# Lattice parameter c, maximum zone-centre phonon frequency without LO shift and mean nearest-neighbour distance of crystals of space group P-42m that contain nitrogen

Each row is one of 6 crystals of space group P-42m that contain nitrogen, with its lattice parameter c, maximum zone-centre phonon frequency without LO shift and mean nearest-neighbour distance as calculated with PBE in CP2K.

| crystal | c (Å) | max. phonon at Γ, no LO shift (cm⁻¹) | mean nearest-neighbour distance (Å) |
|---|---|---|---|
| YGa2InN4 | 4.9737 | 625.59 | 2.0681 |
| YAl2InN4 | 4.9178 | 652.69 | 2.0164 |
| Y2ScAlN4 | 4.8690 | 593.67 | 2.0707 |
| ScAl2GaN4 | 4.6104 | 693.49 | 1.9519 |
| Al2GaInN4 | 4.6044 | 659.17 | 1.9634 |
| ScAlGa2N4 | 4.5567 | 680.41 | 1.9567 |

Sort the crystals by maximum zone-centre phonon frequency without LO shift and by mean nearest-neighbour distance, and the two orders come out exactly reversed, with no exceptions. If we look down the mean nearest-neighbour distance column, Y2ScAlN4 has the largest mean nearest-neighbour distance, 2.0707 Å, while ScAl2GaN4 has the smallest mean nearest-neighbour distance, 1.9519 Å.